## Table of Young's modulus, bulk modulus and elastic constant C13 for crystals of four elements

I ran SevenNet-l3i5 calculations in SevenNet for 13 crystals of four elements, and the table gives their Young's modulus, bulk modulus and elastic constant C13. The mean atomic mass is fixed by the formula of each crystal, so it is not an output of the calculations.

| crystal | structure | Young's modulus (GPa) | bulk modulus (GPa) | mean atomic mass (u) | C13 (GPa) |
|---|---|---|---|---|---|
| Sr2NbAsO6 | P4/mmm | 164 | 124.17 | 43.91 | 70.7 |
| SrCaCu2S4 | P4/mmm | 60 | 62.78 | 47.88 | 32.4 |
| Sr3LiTaO6 | R-3c | 122 | 92.28 | 49.70 | 44.1 |
| AlGa3As2P2 | P-4m2 | 90 | 68.40 | 55.99 | 53.0 |
| VWSi3Ge | P4mm | 232 | 208.61 | 65.28 | 95.2 |
| Ni3Cu3Se5S | P3m1 | 20 | 74.04 | 66.14 | 49.6 |
| Cs3Ta2NbO9 | P-3m1 | 270 | 174.48 | 66.50 | 108.6 |
| NbGaPb2O6 | P4/mmm | 198 | 153.74 | 67.30 | 101.2 |
| AlGaSbAs | R3m | 64 | 52.45 | 73.35 | 31.6 |
| Ta4Ru2C3N3 | P-62m | 226 | 175.23 | 83.67 | 82.7 |
| Zr3Al3PdIr2 | P-62m | 74 | 154.14 | 93.94 | 146.2 |
| Mn3Zn2CdTe6 | P312 | 28 | 45.76 | 97.80 | 34.6 |
| Mn3ZnCd2Te6 | P312 | 20 | 45.70 | 101.72 | 33.5 |

In this set, Zr3Al3PdIr2 has the highest elastic constant C13 and AlGaSbAs the lowest elastic constant C13, with values of 146.2 GPa and 31.6 GPa. Crystals with a higher elastic constant C13 mostly have a higher bulk modulus as well. Zr3Al3PdIr2 does not follow this: its elastic constant C13 is higher than that of VWSi3Ge (146.2 GPa against 95.2 GPa), yet its bulk modulus is lower (154.14 GPa against 208.61 GPa). The same kind of exception appears when I compare AlGa3As2P2 with Sr3LiTaO6. The elastic constant C13 of AlGa3As2P2 is 53.0 GPa and that of Sr3LiTaO6 is 44.1 GPa, so AlGa3As2P2 has the higher elastic constant C13. Even so, the bulk modulus of AlGa3As2P2 (68.40 GPa) is lower than that of Sr3LiTaO6 (92.28 GPa). The 3 crystals that contain niobium have a mean elastic constant C13 of 93.5 GPa, the others a mean of 60.3 GPa.